For 8 point defects in crystals that contain iron, the maximum atomic spin moment and density of states near the Fermi level were calculated with r2SCAN+rVV10, using the unnamed code, and are collected in the table below. The crystal structures were relaxed beforehand with PBEsol.

```
crystal   crystal structure                                                               defect  max. spin moment of an atom (μB)  DOS within 0.4 eV of the Fermi level (states/eV per atom)
FeP                    Pnma  Te-doped, +4.5% biaxial strain in the (001) plane, cell of 32 atoms                              1.35                                                      0.216
Fe3Sn              P6_3/mmc                                           Al-doped, cell of 24 atoms                              2.62                                                      0.517
ZnFe2Ni3               Pmmm          Zn-on-Ni antisite (next to 8 Fe and 4 Ni), cell of 36 atoms                              2.89                                                      0.588
Fe2Si                I4/mmm                                           Sb-doped, cell of 27 atoms                              2.31                                                      0.656
Fe6AuPt              P4/mmm          Au-on-Fe antisite (next to 8 Fe and 4 Pt), cell of 32 atoms                              2.99                                                      0.730
FeNi3                I4/mmm                                           Pt-doped, cell of 32 atoms                              3.09                                                      0.745
FeCo2Pt                Pmmm                                         Co vacancy, cell of 31 atoms                              3.04                                                      0.840
EuFe2As2             I4/mmm                                         As vacancy, cell of 24 atoms                              6.72                                                      1.359
```

The largest maximum atomic spin moment belongs to the As vacancy in EuFe2As2, at 6.72 μB. The smallest maximum atomic spin moment belongs to Te-doped FeP, at 1.35 μB. Crystals with a larger maximum atomic spin moment tend to have a higher density of states near the Fermi level as well, though not without exception. Compare Al-doped Fe3Sn with Sb-doped Fe2Si: the maximum atomic spin moment is larger for Al-doped Fe3Sn (2.62 μB) than for Sb-doped Fe2Si (2.31 μB), while the density of states near the Fermi level of Al-doped Fe3Sn (0.517 states/eV per atom) is lower than that of Sb-doped Fe2Si (0.656 states/eV per atom). This is an exception to the tendency.